Computed formation energy and band gap across crystals of 5 elements

Listed below are the formation energy and band gap of 10 crystals of 5 elements. The numbers come from calculations with PBEsol as the method and Quantum ESPRESSO 7.5 as the code. The column of mean atomic mass comes from the formula, not from the calculations.

| crystal | structure | formation energy (eV/atom) | band gap (eV) | mean atomic mass (u) |
|---|---|---|---|---|
| Al2GaIn5Sb5P3 | Pm | -0.11 | 0.00 | 87 |
| Ga3CuAsPTe2 | I2_12_12_1 | -0.26 | 0.16 | 79 |
| AlGa3In2As5P | Cm | -0.28 | 0.35 | 73 |
| Ga2Tl2TeSeS2 | Pma2 | -0.50 | 0.26 | 102 |
| La4Al12CuAgAu2 | I4mm | -0.57 | 0.00 | 72 |
| Sc3Ga2In2AsN8 | Pm | -0.67 | 0.00 | 43 |
| ZrHf3SiCN2 | Pm | -1.14 | 0.00 | 87 |
| BaYCuRuO5 | P4mm | -2.00 | 0.00 | 52 |
| BaMoAsPO8 | Cm | -2.08 | 0.00 | 39 |
| KSrZrNbO6 | P4_2/mmc | -3.00 | 2.33 | 41 |

As a rule, where the mean atomic mass is higher, the formation energy is higher too. The tendency does not hold for ZrHf3SiCN2 compared with AlGa3In2As5P. With 87 u its mean atomic mass is higher than the 73 u of AlGa3In2As5P, while its formation energy of -1.14 eV/atom is lower than -0.28 eV/atom. A mean formation energy of -2.36 eV/atom is found for the 3 crystals that contain oxygen, compared with -0.50 eV/atom for all others.

Measured band gaps are usually larger than those calculated with PBEsol.